# Computed density, minimum optical phonon frequency and minimum direct gap of some crystals of space group P4/mmm

The table below lists the density, minimum optical phonon frequency and minimum direct gap of 9 crystals of space group P4/mmm, as calculated with PBE in the unnamed code.

```
crystal      density (g/cm³)  min. optical phonon at Γ (cm⁻¹)  minimum direct gap (eV)
Ca2TiPbO6                5.3                          −222.95                      1.3
Sr3Ti2SnO9               5.4                          −186.41                      2.3
NaTa3Zn2O10              6.2                          −180.68                      0.7
CaZr2SnO6                5.1                          −172.71                      2.6
SrCa2Zr3O9               4.5                          −160.56                      3.6
NaCa2Nb3O10              3.9                          −136.66                      2.1
Ca2GaSbO6                5.0                           −69.35                      1.7
Sc3AlN4                  4.2                           −65.69                      0.2
Na2Si2O5                 3.4                            73.82                      2.7
```

By and large, the density falls as the minimum optical phonon frequency rises in this table, so that a higher minimum optical phonon frequency usually means a lower density. An exception is NaTa3Zn2O10: its minimum optical phonon frequency is higher than that of Ca2TiPbO6 (−180.68 cm⁻¹ against −222.95 cm⁻¹), yet its density is higher (6.2 g/cm³ against 5.3 g/cm³). The density ranges from 3.4 g/cm³ for Na2Si2O5 to 6.2 g/cm³ for NaTa3Zn2O10. As a rule, PBE overestimates volumes a little, so the resulting densities are a little too low. In the table, a negative frequency stands for an imaginary one. An imaginary frequency shows that the structure is not stable in this form.